**Calculated volume per atom and maximum zone-centre phonon frequency without LO shift of crystals that contain chromium**

Volume per atom and maximum zone-centre phonon frequency without LO shift, calculated with MACE-MPA-0 in MACE, for 13 crystals that contain chromium. Values are below.

| crystal | structure | volume per atom (Å³) | max. phonon at Γ, no LO shift (cm⁻¹) |
|---|---|---|---|
| CrCd2MoO8 | I-4m2 | 14.40 | 907.92 |
| CrRe2O9 | P4/mmm | 13.63 | 846.08 |
| Cr2C | CdI2 type | 9.74 | 644.52 |
| Li2NbCr3O8 | R-3m | 11.04 | 621.91 |
| TiCr3Mo4N8 | P3m1 | 9.43 | 614.12 |
| NbCrWN3 | P3m1 | 9.89 | 571.95 |
| Ta2CrCN2 | Imm2 | 10.09 | 569.69 |
| TaCrN2 | P-6 | 9.95 | 568.55 |
| ZrTiCr2N4 | Pmm2 | 9.68 | 497.13 |
| TaCrN2 | P4/mmm | 9.80 | 429.89 |
| CrAlNi6 | P4/mmm | 11.18 | 306.33 |
| CrFeAs | P4/nmm | 13.09 | 233.95 |
| Zn2CrTe3 | Imm2 | 30.64 | 191.29 |

Sorting by volume per atom says little about maximum zone-centre phonon frequency without LO shift here. CrCd2MoO8 has the highest maximum zone-centre phonon frequency without LO shift in the table, 907.92 cm⁻¹. Zn2CrTe3 has the lowest, 191.29 cm⁻¹.